Crystals of space group Fm-3m: calculated volume per atom and density

For 10 crystals of space group Fm-3m I computed volume per atom and density at the PBE level in VASP. The table gives the values. Unlike the other values, the mean atomic mass follows from the formula alone.

```
crystal     volume per atom (Å³)  mean atomic mass (u)  density (g/cm³)
KS7                        17.81                 32.94              3.1
NaYCl6                     39.17                 40.57              1.7
Zr2PdO6                    10.59                 42.76              6.7
K3Pd                       38.78                 55.93              2.4
BeTe3                      24.61                 97.95              6.6
MnSn3                      21.88                102.77              7.8
Cs2AgBiBr6                 37.81                106.21              4.7
Re3F                       14.04                144.41             17.1
Pb3O                       24.62                159.40             10.8
NaAu7                      18.12                175.22             16.1
```

The mean atomic mass and the density tend to rise together: a higher mean atomic mass usually comes with a higher density. This does not hold for Cs2AgBiBr6 and Zr2PdO6. Although Cs2AgBiBr6 has the higher mean atomic mass (106.21 u against 42.76 u), its density of 4.7 g/cm³ is lower than that of Zr2PdO6, 6.7 g/cm³.

Although the atoms of Cs2AgBiBr6 are heavier than those of Zr2PdO6, Cs2AgBiBr6 is the less dense of the two. This follows from the volume per atom, which is 37.81 Å³ for Cs2AgBiBr6 and 10.59 Å³ for Zr2PdO6. Since density is mean atomic mass over that volume, the extra room outweighs the extra mass. The highest density in the table belongs to Re3F (17.1 g/cm³), the lowest to NaYCl6 (1.7 g/cm³).

As is usual for PBE, the volumes are expected to be slightly larger than measured and the densities slightly lower.